The following density, maximum zone-centre phonon frequency without LO shift and electronic permittivity of 10 crystals of space group P-3m1 were calculated with VASP at the PBE level. Values of mean atomic mass come from the chemical formula rather than from the calculations.

| crystal | density (g/cm³) | max. phonon at Γ, no LO shift (cm⁻¹) | mean atomic mass (u) | electronic relative permittivity |
|---|---|---|---|---|
| Rb2HfF6 | 4.654 | 570 | 51 | 2.1 |
| Rb2ZrF6 | 3.746 | 554 | 42 | 2.2 |
| Rb2TiF6 | 3.558 | 565 | 37 | 2.3 |
| LuF3 | 6.974 | 442 | 58 | 2.4 |
| K3NaCr2O8 | 2.644 | 959 | 27 | 2.7 |
| Na3I2Br | 3.471 | 175 | 67 | 3.2 |
| Ba2SrO3 | 5.518 | 392 | 68 | 4.1 |
| CsAu3O2 | 7.231 | 528 | 126 | 4.2 |
| HfAl2CdO6 | 6.365 | 915 | 44 | 4.3 |
| CsCu3O2 | 4.373 | 593 | 59 | 4.4 |

The maximum zone-centre phonon frequency without LO shift of K3NaCr2O8, 959 cm⁻¹, is the highest maximum zone-centre phonon frequency without LO shift listed, while that of Na3I2Br, 175 cm⁻¹, is the lowest maximum zone-centre phonon frequency without LO shift. Crystals with a higher maximum zone-centre phonon frequency without LO shift mostly have a lower mean atomic mass, though not without exception.

Compare CsCu3O2 with Rb2ZrF6: the maximum zone-centre phonon frequency without LO shift is 593 cm⁻¹ against 554 cm⁻¹, while the mean atomic mass is 59 u against 42 u, so the mean atomic mass of CsCu3O2 is higher despite its higher maximum zone-centre phonon frequency without LO shift. The mean maximum zone-centre phonon frequency without LO shift is 677 cm⁻¹ for the 5 crystals that contain oxygen and 461 cm⁻¹ for all others. In Rb2TiF6 565 cm⁻¹, Rb2ZrF6 554 cm⁻¹, Rb2HfF6 570 cm⁻¹, one element moves down its group, and the maximum zone-centre phonon frequency without LO shift rises at some steps and falls at others.